Crystals of space group P-3m1, with Poisson's ratio, volume per atom and shear modulus

Below are 7 crystals of space group P-3m1, each with its Poisson's ratio, volume per atom and shear modulus as calculated with WC in SIESTA.

<table>
<tr><th>crystal</th><th>Poisson's ratio</th><th>volume per atom (Å³)</th><th>shear modulus (GPa)</th></tr>
<tr><td>CaMg2Bi2</td><td>0.238</td><td>29.935</td><td>24.49</td></tr>
<tr><td>CaMg2Sb2</td><td>0.229</td><td>28.138</td><td>27.86</td></tr>
<tr><td>ScInCu2O4</td><td>0.384</td><td>13.219</td><td>34.90</td></tr>
<tr><td>KTiS2</td><td>0.254</td><td>20.025</td><td>39.27</td></tr>
<tr><td>Mg3SeO2</td><td>0.298</td><td>13.030</td><td>49.84</td></tr>
<tr><td>Mg3SO2</td><td>0.223</td><td>12.123</td><td>78.62</td></tr>
<tr><td>YIn2N3</td><td>0.262</td><td>13.338</td><td>97.51</td></tr>
</table>

The volume per atom and the Poisson's ratio vary here without any clear connection. Same volume per atom within a small margin, 13.219 Å³ for ScInCu2O4 and 13.030 Å³ for Mg3SeO2, but a clear gap in Poisson's ratio: 0.384 and 0.298. The Poisson's ratio ranges from 0.223 for Mg3SO2 up to 0.384 for ScInCu2O4.